This page gives calculated work function and density of states near the Fermi level for 9 films with (100) faces that contain germanium. The calculations were done in CP2K at the PBEsol level. These calculations start from structures that had already been relaxed with r2SCAN.

```
crystal         crystal structure   film  work function (eV)  DOS within 0.2 eV of the Fermi level (states/eV per atom)
Si3GeC2(100)                I-4m2  4.9 Å                 5.1                                                      0.365
Pt2SiGe(100)               Pmn2_1  3.6 Å                 4.9                                                      0.578
LaPd2Ge2(100)              I4/mmm  8.7 Å                 3.9                                                      0.632
PdPtSiGe(100)              Pmn2_1  7.2 Å                 4.7                                                      0.385
NiRuSiGe(100)                P2_1  9.3 Å                 4.4                                                      0.598
LaScGe(100)                I4/mmm  6.5 Å                 3.1                                                      1.569
TiNbSi3Ge(100)                 C2  8.4 Å                 4.5                                                      0.523
Y2Ni2Ge(100)                 Immm  4.1 Å                 3.4                                                      0.824
NiPdGe2(100)               Pmn2_1  7.0 Å                 4.6                                                      0.445
```

Si3GeC2(100) comes out with the largest work function, at 5.1 eV, while LaScGe(100) has the smallest work function, at 3.1 eV. On the whole, the work function and the density of states near the Fermi level move in opposite directions: a larger work function tends to come with a lower density of states near the Fermi level.

Pt2SiGe(100) and NiPdGe2(100) do not follow this. The work function of Pt2SiGe(100) is larger (4.9 eV versus 4.6 eV), but its density of states near the Fermi level of 0.578 states/eV per atom is higher than the 0.445 states/eV per atom of NiPdGe2(100). The 5 crystals that contain silicon have a mean work function of 4.7 eV, the others one of 3.8 eV.